**Crystals that contain hafnium: band gap and mean nearest-neighbour distance**

This table gives band gap and mean nearest-neighbour distance for 9 crystals that contain hafnium. They were computed in the unnamed code at the r2SCAN+rVV10 level. The mean atomic mass is not a calculated result but follows from the formula.

```
crystal	structure	mean atomic mass (u)	band gap (eV)	mean nearest-neighbour distance (Å)
HfGeO4	P-6m2	52.52	5.0	1.7769
HfO2	rutile	70.16	4.5	2.0810
HfSiO4	I4_1md	45.10	3.9	1.8009
Hf3SnPb2O9	P-3m1	80.84	2.5	2.2005
Hf4Se3S5	Cm	92.60	1.1	2.5680
HfWO5	Pm	63.19	1.1	1.8856
HfSe3	P2_1/m	103.85	0.5	2.5330
HfSiSnC	R3m	84.32	0.0	2.2063
HfCuN2	P3m1	67.51	0.0	2.0046
```

Hf4Se3S5 has the largest mean nearest-neighbour distance, 2.5680 Å, while HfGeO4 has the smallest, 1.7769 Å. Across the table, the mean nearest-neighbour distance tends to be larger in crystals whose mean atomic mass is higher. The tendency does not hold for HfGeO4 and HfSiO4. Although the mean atomic mass of HfGeO4, 52.52 u, is higher than that of HfSiO4, 45.10 u, its mean nearest-neighbour distance of 1.7769 Å is smaller than the 1.8009 Å of HfSiO4.